### Computed electron affinity, ionisation energy and band gap for films with (11-20) faces

This table gives calculated electron affinity, ionisation energy and band gap for 18 films with (11-20) faces. The calculations used PBE+D3(BJ) and were run in GPAW 26.7.0. Before the calculations, each structure was relaxed with PBE.

<table>
<tr><th>crystal</th><th>crystal structure</th><th>film</th><th>electron affinity (eV)</th><th>ionisation energy (eV)</th><th>band gap (eV)</th></tr>
<tr><td>Ga2AsP(11-20)</td><td>R3m</td><td>6.0 Å</td><td>4.78</td><td>5.219</td><td>0.4</td></tr>
<tr><td>CdSiAs2(11-20)</td><td>–</td><td>8 Å, As at the surface</td><td>4.52</td><td>4.874</td><td>0.4</td></tr>
<tr><td>CdSnP2(11-20)</td><td>R3m</td><td>8.5 Å</td><td>4.50</td><td>5.067</td><td>0.6</td></tr>
<tr><td>In4CdAs4S(11-20)</td><td>R3m</td><td>8.7 Å</td><td>4.17</td><td>5.053</td><td>0.9</td></tr>
<tr><td>SiPb(11-20)</td><td>wurtzite</td><td>8.8 Å</td><td>4.15</td><td>4.519</td><td>0.4</td></tr>
<tr><td>Cd3TeSeS(11-20)</td><td>P3m1</td><td>6.6 Å</td><td>4.04</td><td>5.587</td><td>1.5</td></tr>
<tr><td>HgCdSe2(11-20)</td><td>P3m1</td><td>4.4 Å</td><td>3.98</td><td>5.709</td><td>1.7</td></tr>
<tr><td>Al2PN(11-20)</td><td>P3m1</td><td>7.0 Å</td><td>3.79</td><td>5.323</td><td>1.5</td></tr>
<tr><td>GaInSbP(11-20)</td><td>P3m1</td><td>8.5 Å</td><td>3.75</td><td>4.714</td><td>1.0</td></tr>
<tr><td>MgZnSe2(11-20)</td><td>P3m1</td><td>8.3 Å</td><td>3.73</td><td>6.094</td><td>2.4</td></tr>
<tr><td>Al3As2P(11-20)</td><td>P3m1</td><td>4.0 Å</td><td>3.71</td><td>5.768</td><td>2.1</td></tr>
<tr><td>ZnCdTe2(11-20)</td><td>P3m1</td><td>6.8 Å</td><td>3.61</td><td>5.480</td><td>1.9</td></tr>
<tr><td>Sr2AgAuBi2(11-20)</td><td>P-6m2</td><td>4.9 Å</td><td>3.20</td><td>3.831</td><td>0.6</td></tr>
<tr><td>CuCl(11-20)</td><td>wurtzite</td><td>7.7 Å</td><td>3.05</td><td>4.349</td><td>1.3</td></tr>
<tr><td>ZnS(11-20)</td><td>wurtzite</td><td>3.8 Å</td><td>3.00</td><td>6.330</td><td>3.3</td></tr>
<tr><td>ZnBeTeS(11-20)</td><td>R3m</td><td>3.9 Å</td><td>2.60</td><td>5.872</td><td>3.3</td></tr>
<tr><td>AlBN2(11-20)</td><td>–</td><td>7 Å, N at the surface</td><td>2.51</td><td>4.965</td><td>2.5</td></tr>
<tr><td>CaClF(11-20)</td><td>P6_3/mmc</td><td>7.8 Å</td><td>1.80</td><td>7.061</td><td>5.3</td></tr>
</table>

Ga2AsP(11-20) has the largest electron affinity in the table, at 4.78 eV. CaClF(11-20) has the smallest electron affinity, at 1.80 eV. As a rule, a larger electron affinity comes with a smaller band gap here, with some exceptions. HgCdSe2(11-20) and Sr2AgAuBi2(11-20) are an exception. HgCdSe2(11-20) has a larger electron affinity than Sr2AgAuBi2(11-20) (3.98 eV and 3.20 eV), but a larger band gap (1.7 eV and 0.6 eV).